Calculated values of surface energy and mean nearest-neighbour distance for films that contain titanium

Using UPET, PET-OMat-S calculations were carried out for 9 films that contain titanium. The table holds their calculated surface energy and mean nearest-neighbour distance.

```
crystal,crystal structure,film,surface energy (J/m²),mean nearest-neighbour distance (Å)
Ti2RuRe(110),Heusler,6.6 Å,2.71,2.64
TiNbO4(100),Cmmm,13.2 Å,0.50,1.93
TiSi2(001),Fddd,8.4 Å,1.70,2.51
TiW4(110),C2/m,8.4 Å,3.35,2.60
Ti2O3(0001),R-3c,4.7 Å,1.09,1.87
TiGeO4(100),Imm2,3.7 Å,0.31,1.78
Ti3Sn(0001),P6_3/mmc,7.1 Å,1.43,2.87
TiNb2C3(010),Immm,6.7 Å,1.34,2.17
Hf2TiC3(001),Immm,4.8 Å,3.39,2.18
```

Hf2TiC3(001) had the highest surface energy, at 3.39 J/m², and TiGeO4(100) the lowest, at 0.31 J/m². A larger mean nearest-neighbour distance tended to go with a higher surface energy. Ti3Sn(0001) (mean nearest-neighbour distance 2.87 Å, surface energy 1.43 J/m²) and Hf2TiC3(001) (mean nearest-neighbour distance 2.18 Å, surface energy 3.39 J/m²) did not fit: the crystal with the larger mean nearest-neighbour distance had the lower surface energy. The mean nearest-neighbour distance hardly differed between TiNb2C3(010) (2.17 Å) and Hf2TiC3(001) (2.18 Å), while the surface energy did: 1.34 J/m² against 3.39 J/m².